For 10 crystals that contain gold I calculated volume per atom and formation energy with PET-OMAD-S. The runs were done in UPET, and the results are in the table.

| crystal | volume per atom (Å³) | formation energy (eV/atom) |
|---|---|---|
| AuB3P3 (Pm) | 16.247 | 0.193 |
| Au2SnPbTe4 (I-4) | 35.267 | -0.004 |
| CuAu4 (C2/m) | 15.920 | -0.011 |
| Cu3Au2Sn (C2) | 15.024 | -0.018 |
| Ag3AuSn4 (P2/m) | 22.492 | -0.051 |
| GaAu3 (Cu3Au type) | 16.702 | -0.059 |
| Au3Pd (I4/mmm) | 16.250 | -0.081 |
| CuAu3Sn2Sb2 (P2) | 21.777 | -0.097 |
| BeAu (P2_13) | 12.616 | -0.208 |
| MgAgAuSn (F-43m) | 18.941 | -0.228 |

Of all entries, Au2SnPbTe4 has the largest volume per atom, at 35.267 Å³. BeAu has the smallest, at 12.616 Å³. Knowing the volume per atom of a crystal here tells you little about its formation energy. AuB3P3 and Au3Pd have nearly the same volume per atom (16.247 Å³ and 16.250 Å³) but clearly different formation energy (0.193 eV/atom and -0.081 eV/atom).